The table below holds density, elastic constant C33 and elastic constant C44 for 13 crystals of space group P-62m. All values were calculated with PET-OMAD-S using UPET.

```
crystal  density (g/cm³)  C33 (GPa)  C44 (GPa)
ZrTa2N3           11.835      605.1        183
Pt5Mo             19.878      426.1         59
Pd5Mo             11.979      381.9         57
Ta6Si2B           14.054      318.0        121
PdWGe             13.518      306.9         97
NbMoSi             7.934      298.9        119
Ti6Ga2B            5.425      167.4         90
HfAgSn            11.150      138.1         53
YAgSn              7.702      126.3         55
BaF2               5.569      102.5         25
CaAgGe             5.902       93.0         37
CaHgAs             7.490       87.7         13
BaCl2              4.083       53.0         17
```

Of all entries, Pt5Mo has the highest density and BaCl2 the lowest (19.878 g/cm³ and 4.083 g/cm³). Crystals with a higher elastic constant C33 mostly have a higher density as well. ZrTa2N3 and Ta6Si2B go against the trend. Elastic constant C33: 605.1 GPa and 318.0 GPa. Density: 11.835 g/cm³ and 14.054 g/cm³, so the density of ZrTa2N3 is lower. Another exception: the elastic constant C33 of Ti6Ga2B is higher than that of CaHgAs (167.4 GPa vs. 87.7 GPa), yet the density of Ti6Ga2B is lower (5.425 g/cm³ vs. 7.490 g/cm³). Averaged over the 3 crystals that contain molybdenum, the density is 13.264 g/cm³. Over the rest it is 8.673 g/cm³.